The following table summarises the defect formation energy and density of states near the Fermi level of 12 point defects in crystals that contain silicon, each calculated with PBE as implemented in Quantum ESPRESSO 7.5.

<table>
<tr><th>crystal</th><th>crystal structure</th><th>defect</th><th>defect formation energy (eV)</th><th>DOS within 0.4 eV of the Fermi level (states/eV per atom)</th></tr>
<tr><td>Si3Ge</td><td>R-3</td><td>Si vacancy, cell of 31 atoms</td><td>1.77</td><td>0.2</td></tr>
<tr><td>WSi2</td><td>I4/mmm</td><td>O interstitial, +1% biaxial strain in the (001) plane, cell of 28 atoms</td><td>1.66</td><td>0.2</td></tr>
<tr><td>CaAl2Si2</td><td>P-3m1</td><td>Al-on-Ca antisite, +1% biaxial strain in the (0001) plane, cell of 30 atoms</td><td>2.82</td><td>0.2</td></tr>
<tr><td>NbSi5C6</td><td>P3m1</td><td>C vacancy (site 2 of 6), cell of 47 atoms</td><td>3.13</td><td>0.2</td></tr>
<tr><td>WMoSi4</td><td>Pmmn</td><td>B interstitial, cell of 25 atoms</td><td>3.00</td><td>0.2</td></tr>
<tr><td>ZrTiSi4</td><td>Amm2</td><td>Ti-on-Zr antisite, cell of 30 atoms</td><td>0.47</td><td>0.3</td></tr>
<tr><td>ScVSi2S2</td><td>P4mm</td><td>V vacancy, cell of 23 atoms</td><td>2.02</td><td>0.4</td></tr>
<tr><td>WSiGe</td><td>Pm</td><td>Si vacancy (next to 4 Ge, 1 Si and 5 W), cell of 23 atoms</td><td>1.83</td><td>0.4</td></tr>
<tr><td>NiSi</td><td>P2_13</td><td>Ni vacancy, cell of 31 atoms</td><td>0.25</td><td>0.4</td></tr>
<tr><td>ZrTi3Si4</td><td>Pm</td><td>Ti vacancy (site 2 of 3), cell of 31 atoms</td><td>3.11</td><td>0.5</td></tr>
<tr><td>Ti4Si3Ge</td><td>Fmmm</td><td>Ge-on-Ti antisite (site 2 of 2), cell of 32 atoms</td><td>1.44</td><td>0.6</td></tr>
<tr><td>Ti3NbSi4</td><td>Pmmm</td><td>Si vacancy (site 1 of 2), cell of 31 atoms</td><td>1.98</td><td>0.7</td></tr>
</table>

In this table, the defect formation energy and the density of states near the Fermi level show no clear relation to each other. Defect energies are for neutral defects, with atoms exchanged with the pure elements.